### Calculated effective hole mass and band gap for crystals of space group Pm-3m

Here are the effective hole mass and band gap for 9 crystals of space group Pm-3m. All values were calculated with r2SCAN, using VASP 6.6.1. The relaxation of the structures was done separately, with PBEsol, before these calculations.

| crystal | hole mass (mₑ) | band gap (eV) |
|---|---|---|
| Cs4ClF3 | 1.62 | 5.7 |
| Na4IF3 | 1.46 | 5.3 |
| KNa3I4 | 0.86 | 4.3 |
| K3NaI4 | 0.97 | 4.3 |
| Ca4SO3 | 0.75 | 3.4 |
| Ca4S3O | 0.79 | 2.7 |
| Ba3MgS4 | 0.55 | 1.3 |
| Ca3PbSe4 | 0.12 | 1.3 |
| CaPb3Se4 | 0.12 | 0.6 |

The 4 crystals that contain calcium have a mean effective hole mass of 0.45 mₑ, the others one of 1.09 mₑ. Looking down the columns, the crystals with the larger band gap usually also have the larger effective hole mass. This does not hold for Ca4SO3 and Ca4S3O. Although Ca4SO3 has a larger band gap, 3.4 eV against 2.7 eV, its effective hole mass of 0.75 mₑ is smaller than the 0.79 mₑ of Ca4S3O.